Below are 13 crystals that contain scandium. For each one, the table shows the shear modulus, bulk modulus, effective electron mass and volume per atom that come out of our PBEsol calculations in VASP.

| crystal | structure | shear modulus (GPa) | bulk modulus (GPa) | electron mass (mₑ) | volume per atom (Å³) |
|---|---|---|---|---|---|
| ScTlSe2 | R-3m | 28.89 | 50 | 0.74 | 25.00 |
| RbMg4ScAs4 | P2/m | 33.36 | 51 | 0.38 | 23.33 |
| MgSc4ZnS8 | F-43m | 28.60 | 79 | 0.35 | 20.63 |
| Sc2AlGaS6 | R3 | 27.11 | 86 | 1.06 | 19.17 |
| ScAuSi | half-Heusler | 50.10 | 118 | 0.63 | 19.08 |
| ScInN2 | I-42d | 43.84 | 141 | 0.45 | 14.84 |
| ScInCu2O4 | C2/m | 38.76 | 139 | 0.50 | 13.19 |
| Sc5GaN6 | P-6m2 | 69.64 | 171 | 0.51 | 12.85 |
| Sc2TaNbO8 | Immm | 93.84 | 201 | 0.89 | 11.80 |
| Sc4InN5 | C2/m | 140.60 | 205 | 0.40 | 11.47 |
| YScAlInO6 | R3 | 80.32 | 167 | 0.44 | 11.38 |
| Sc2AlGaN4 | R3m | 141.17 | 225 | 0.36 | 10.04 |
| Sc2Al3InN6 | P-3m1 | 151.82 | 227 | 0.45 | 9.98 |

If we scan the shear modulus column, Sc2Al3InN6 comes out on top and Sc2AlGaS6 ends up at the bottom. When the bulk modulus goes up, the shear modulus mostly goes up with it. Sc2AlGaS6 breaks this: its bulk modulus is 86 GPa against 50 GPa for ScTlSe2, so it has the higher bulk modulus, yet its shear modulus of 27.11 GPa is lower than the 28.89 GPa of ScTlSe2. Among these crystals, 5 contain nitrogen. Their shear modulus averages 109.41 GPa, compared with 47.62 GPa for the others.